# Minimum optical phonon frequency and Fermi velocity of crystals of two elements

The following table collects calculated minimum optical phonon frequency and Fermi velocity for 7 crystals of two elements. We obtain them with optB88-vdW in CP2K. The mean atomic mass in the table follows from the formula rather than from the calculations.

| crystal | structure | min. optical phonon at Γ (cm⁻¹) | mean atomic mass (u) | mean Fermi velocity (×10⁵ m/s) |
|---|---|---|---|---|
| ZnPt | P4/mmm | 144.35 | 130.23 | 11.027 |
| ReO3 | ReO3 type | 364.25 | 58.55 | 8.563 |
| YCd3 | Fm-3m | 95.98 | 106.53 | 7.996 |
| CoSi2 | fluorite | 310.71 | 38.37 | 7.320 |
| NiSi2 | fluorite | 298.19 | 38.29 | 7.118 |
| GeSe2 | CdI2 type | 104.87 | 76.86 | 2.991 |
| VN | WC type | 534.37 | 32.47 | 2.470 |

The minimum optical phonon frequency ranges from 95.98 cm⁻¹ for YCd3 to 534.37 cm⁻¹ for VN. When we move to crystals whose mean atomic mass is higher, the minimum optical phonon frequency mostly becomes lower. Compare ReO3 with NiSi2: the mean atomic mass is 58.55 u for ReO3 and 38.29 u for NiSi2, while the minimum optical phonon frequency is 364.25 cm⁻¹ and 298.19 cm⁻¹. So the crystal with the higher mean atomic mass here has the higher minimum optical phonon frequency.